## The defect formation energy, outward shift of the neighbours, maximum shift of a host atom and gap between filled and empty levels of point defects in crystals that contain sulfur from calculation

The table below collects the defect formation energy, outward shift of the neighbours, maximum shift of a host atom and gap between filled and empty levels of 10 point defects in crystals that contain sulfur, all of which were calculated at the PBEsol level with VASP 6.6.1.

```
crystal      crystal structure                                                                                    defect  defect formation energy (eV)  mean outward shift of neighbours (Å)  max. shift of a host atom (Å)  gap between filled and empty levels (eV)
Na2SO4                    Cmcm                                                 O vacancy (3-fold site), cell of 27 atoms                         3.000                                  -0.2                           0.28                                       4.4
Mg2SeS                      Cm                                                Se vacancy (site 2 of 3), cell of 35 atoms                         3.761                                  -0.3                           0.37                                       1.9
Zn5CdS6                   P3m1                                                 S vacancy (site 1 of 6), cell of 35 atoms                         3.726                                  -0.3                           0.56                                       1.6
SnPb4Te3S2                R-3m                                         S-on-Pb antisite (next to 6 Te), cell of 30 atoms                         1.980                                  -0.1                           0.24                                       0.3
Cd4TeSe2S                   Pm  Te-on-Se antisite (site 2 of 2), −1% biaxial strain in the (001) plane, cell of 32 atoms                         0.524                                   0.1                           0.15                                       0.2
Zn3Hg2Se3S2                R3m                                       Hg vacancy (next to 3 S and 1 Se), cell of 29 atoms                         1.918                                  -0.2                           0.24                                       0.0
Li2S              antifluorite                                                              Li vacancy, cell of 47 atoms                         1.353                                   0.1                           0.16                                       0.0
HfZnCu2S4                  I-4                                                       Zn-on-Hf antisite, cell of 32 atoms                         2.849                                  -0.1                           0.10                                       0.0
Zr2HfS6                  P-3m1                                  S vacancy (next to 3 Hf, 3 S and 1 Zr), cell of 35 atoms                        -0.520                                  -0.2                           0.67                                       0.0
ZnCd2HgS4                 P3m1                                                              Zn vacancy, cell of 31 atoms                         3.662                                   0.0                           0.26                                       0.0
```

On the whole, the maximum shift of a host atom and the outward shift of the neighbours move in opposite directions: where the maximum shift of a host atom is larger, the outward shift of the neighbours is usually smaller. One pair that goes against it is the Li vacancy in Li2S and the Zn-on-Hf antisite in HfZnCu2S4. Although the Li vacancy in Li2S has the larger maximum shift of a host atom, 0.16 Å compared with 0.10 Å, its outward shift of the neighbours of 0.1 Å is larger than the -0.1 Å of the Zn-on-Hf antisite in HfZnCu2S4.

The defects are neutral, and their energies refer to atoms exchanged with the pure elements.